Crystals that contain boron, volume per atom, elastic constant C44, elastic constant C33 and transverse speed of sound

I calculated the volume per atom, elastic constant C44, elastic constant C33 and transverse speed of sound of 12 crystals that contain boron with SevenNet-0 in SevenNet, and the table below lists the results.

```
crystal      structure  volume per atom (Å³)  C44 (GPa)  C33 (GPa)  transverse speed of sound (km/s)
RbZn2BCl2O3        R32                22.523       5.10      15.93                             1.923
MoB2            P6/mmm                 8.893      10.55     421.89                             2.388
Pb3BPO3       P6_3/mmc                18.599      15.71      71.55                             1.609
CrB2            P6/mmm                 7.668      22.13     349.13                             2.806
FeB2            P6/mmm                 7.184      27.05     229.08                             1.478
Sr3BPO3       P6_3/mmc                19.596      28.09      52.47                             2.784
LiPbBO4            I-4                12.257      31.04      67.72                             2.184
InBN2            P-4m2                10.325      39.94     303.74                             3.065
ZrCoBC          P4/nmm                10.818      48.33     360.52                             3.205
Mo4BP2C          P-3m1                12.862      85.06     366.14                             2.829
CrMoB2          I4_1md                 9.433      89.63     425.29                             3.406
MoB2          P6_3/mmc                 9.248      96.51     553.63                             4.107
```

In this set the elastic constant C44 is lowest for RbZn2BCl2O3 (5.10 GPa) and highest for MoB2 (P6_3/mmc) (96.51 GPa). As a rule, a higher elastic constant C44 goes with a higher transverse speed of sound in this table. An exception I find is FeB2, whose elastic constant C44 (27.05 GPa) is higher than that of MoB2 (P6/mmm) (10.55 GPa) while its transverse speed of sound (1.478 km/s) is lower than that of MoB2 (P6/mmm) (2.388 km/s). I get a mean elastic constant C44 of 70.44 GPa for the 4 crystals that contain molybdenum and 27.17 GPa for the remaining ones.